## Calculated net spin moment per atom, formation energy and volume per atom: crystals of three elements

The table below collects the net spin moment per atom, formation energy and volume per atom for 7 crystals of three elements, computed with PBE+U in VASP. As for the mean atomic mass, that's read straight off the formula rather than computed.

| crystal | structure | net moment per atom (μB) | formation energy (eV/atom) | mean atomic mass (u) | volume per atom (Å³) |
|---|---|---|---|---|---|
| EuAu4Pb6 | I-42m | 0.7 | −0.157 | 198 | 29.79 |
| Fe2As3O10 | P2_1/m | 0.0 | −1.639 | 33 | 13.67 |
| GdIr2Si | Pnma | 1.8 | −0.816 | 142 | 17.25 |
| Fe4W2O9 | P-3c1 | 0.9 | −1.606 | 49 | 11.26 |
| La4V6O19 | C2 | 0.0 | −2.985 | 40 | 12.33 |
| Eu3Fe4Ge4 | Immm | 1.0 | −0.181 | 88 | 19.36 |
| GdMn5P3 | Cmcm | 0.2 | −0.662 | 58 | 13.55 |

Split the table into the 3 crystals that contain oxygen and the others, and the mean net spin moment per atom is 0.3 μB for the first group and 0.9 μB for the second. As a rough rule in this table, a higher mean atomic mass goes along with a larger net spin moment per atom, with some exceptions. Take EuAu4Pb6 and Eu3Fe4Ge4, though. The mean atomic mass of EuAu4Pb6 is higher, 198 u to 88 u, but its net spin moment per atom, at 0.7 μB, is smaller than the 1.0 μB of Eu3Fe4Ge4.